Crystals of two elements compared by formation energy and volume per atom

Using GPAW at the r2SCAN level, we have calculated the formation energy and volume per atom of 12 crystals of two elements, and the table below sets them side by side. Unlike the other columns, the mean atomic mass is not calculated but simply read off from the formula.

```json
[
  {"crystal": "AgPb3 (Fm-3m)", "formation energy (eV/atom)": 0.15, "volume per atom (Å³)": 27.7, "mean atomic mass (u)": 182.37},
  {"crystal": "KBi2 (cubic Laves)", "formation energy (eV/atom)": -0.33, "volume per atom (Å³)": 36.2, "mean atomic mass (u)": 152.35},
  {"crystal": "WAs2 (C2/m)", "formation energy (eV/atom)": -0.08, "volume per atom (Å³)": 17.0, "mean atomic mass (u)": 111.23},
  {"crystal": "GeTe (zinc blende)", "formation energy (eV/atom)": 0.28, "volume per atom (Å³)": 37.5, "mean atomic mass (u)": 100.11},
  {"crystal": "TiMo7 (P2/m)", "formation energy (eV/atom)": -0.07, "volume per atom (Å³)": 15.7, "mean atomic mass (u)": 89.94},
  {"crystal": "AgSe3 (Im-3m)", "formation energy (eV/atom)": 0.06, "volume per atom (Å³)": 21.2, "mean atomic mass (u)": 86.20},
  {"crystal": "Ge3As4 (P6_3)", "formation energy (eV/atom)": 0.18, "volume per atom (Å³)": 26.8, "mean atomic mass (u)": 73.94},
  {"crystal": "HfO2 (fluorite)", "formation energy (eV/atom)": -3.72, "volume per atom (Å³)": 10.8, "mean atomic mass (u)": 70.16},
  {"crystal": "Ta2O5 (Pbam)", "formation energy (eV/atom)": -2.96, "volume per atom (Å³)": 17.2, "mean atomic mass (u)": 63.13},
  {"crystal": "CoCu2 (fluorite)", "formation energy (eV/atom)": 0.62, "volume per atom (Å³)": 14.1, "mean atomic mass (u)": 62.01},
  {"crystal": "Ga4C (P-43m)", "formation energy (eV/atom)": 0.54, "volume per atom (Å³)": 16.0, "mean atomic mass (u)": 58.18},
  {"crystal": "BeS (zinc blende)", "formation energy (eV/atom)": -1.24, "volume per atom (Å³)": 14.5, "mean atomic mass (u)": 20.54}
]
```

The volume per atom is largest for GeTe, where it reaches 37.5 Å³, and smallest for HfO2, where it comes to 10.8 Å³. The table suggests that the volume per atom generally follows the mean atomic mass: crystals whose mean atomic mass is higher mostly have a volume per atom that is larger too. The tendency does not hold for WAs2 and Ge3As4. With a higher mean atomic mass (111.23 u against 73.94 u), WAs2 still has a smaller volume per atom (17.0 Å³ against 26.8 Å³). The crystals TiMo7 and Ta2O5 also go against the tendency. With 89.94 u against 63.13 u, TiMo7 has the higher mean atomic mass of the two, but its volume per atom (15.7 Å³) is smaller than the 17.2 Å³ of Ta2O5.